The band gaps of crystals that contain titanium, calculated

Calculated values of band gaps follow for 8 crystals that contain titanium. Method: SCAN. Program: VASP 6.6.1. Before these calculations, each structure was relaxed using PBE. The mean atomic mass comes from the formula, not from the calculations.

```
crystal     structure  band gap (eV)  mean atomic mass (u)
ZrTiGe2          Amm2          0.000                 71.09
ZrHfTiWSi8         P2          0.000                 60.51
Ba2TiTaO6      P4/mmm          0.000                 59.95
SrZrTiPbO6      F-43m          2.857                 52.99
Rb2TiCl6        Fm-3m          2.476                 47.94
Ti2AlAgO6      P4/mmm          0.430                 32.66
CaTiO3           P4mm          2.745                 27.19
TiO2             Pbcn          2.981                 26.62
```

On the whole, the band gap is smaller where the mean atomic mass is higher. Not every pair follows the tendency. SrZrTiPbO6 has a higher mean atomic mass than Ti2AlAgO6 (52.99 u and 32.66 u), but its band gap is larger (2.857 eV and 0.430 eV).